# Table of Young's modulus, bulk modulus, maximum zone-centre phonon frequency without LO shift and Poisson's ratio for crystals of four elements

Here are 10 crystals of four elements. For each I give the Young's modulus, bulk modulus, maximum zone-centre phonon frequency without LO shift and Poisson's ratio as I calculated them at the PET-OMAD-S level with UPET.

```
crystal,Young's modulus (GPa),bulk modulus (GPa),"max. phonon at Γ, no LO shift (cm⁻¹)",Poisson's ratio
K4ZnAsP (R3m),19.0,16.7,396.6,0.3090
YSc2AlN4 (P4/mmm),340.6,184.3,775.6,0.1920
AuPdSnSb (P3m1),73.9,98.6,188.0,0.3751
InCdS2Br (C2/m),51.6,38.6,277.2,0.2775
Sc2AlIn2N5 (R-3m),283.3,194.8,648.2,0.2577
V2WMoSi8 (Cmm2),356.3,192.1,424.8,0.1909
TiTaNbAl5 (P4/mmm),176.2,120.0,320.6,0.2552
PdPtSnSb (P3m1),104.9,120.0,204.0,0.3543
YSc2BN4 (I4/mmm),197.6,159.4,877.1,0.2934
GaIn4BAs6 (Cm),75.5,61.3,524.5,0.2948
```

The spread in Poisson's ratio is set by AuPdSnSb, at 0.3751, and V2WMoSi8, at 0.1909. As far as I can see, Poisson's ratio tends to drop as Young's modulus rises in this set.

One case that goes against this is PdPtSnSb and InCdS2Br: PdPtSnSb has the higher Young's modulus of the two (104.9 GPa against 51.6 GPa), yet its Poisson's ratio of 0.3543 is higher than the 0.2775 of InCdS2Br. The same happens with AuPdSnSb and K4ZnAsP. The Young's modulus is 73.9 GPa for AuPdSnSb and 19.0 GPa for K4ZnAsP, so the Young's modulus of AuPdSnSb is higher, and still the Poisson's ratio of AuPdSnSb (0.3751) is higher than that of K4ZnAsP (0.3090). The 3 crystals that contain aluminium have a mean Poisson's ratio of 0.2350. For the others it is 0.2993.